**Results: band gap, lattice parameter a and formation energy for crystals of space group I-4**

Below are the band gap, lattice parameter a and formation energy for 7 crystals of space group I-4. All values are my own calculations, done with r2SCAN+rVV10 in VASP.

| crystal | band gap (eV) | a (Å) | formation energy (eV/atom) |
|---|---|---|---|
| Na2AlGaS4 | 3.8 | 6.3123 | -1.3216 |
| AlGaAg2S4 | 2.0 | 5.7198 | -0.8076 |
| Ga2HgS4 | 2.1 | 5.5423 | -0.7239 |
| Ga2HgSe4 | 1.4 | 5.7598 | -0.5893 |
| ZnCuAgSiSe4 | 0.7 | 5.5674 | -0.4331 |
| Mg2SiGeAs4 | 1.4 | 5.9258 | -0.3772 |
| Ga2HgTe4 | 1.1 | 6.1499 | -0.3444 |

Of all entries, Na2AlGaS4 comes out with the largest lattice parameter a (6.3123 Å). The smallest lattice parameter a is that of Ga2HgS4, at 5.5423 Å. Set side by side, the lattice parameters a and band gaps of these crystals show no clear pattern. Replacing one element by the next in its group gives Ga2HgS4 5.5423 Å, Ga2HgSe4 5.7598 Å, Ga2HgTe4 6.1499 Å, so the lattice parameter a rises at each step.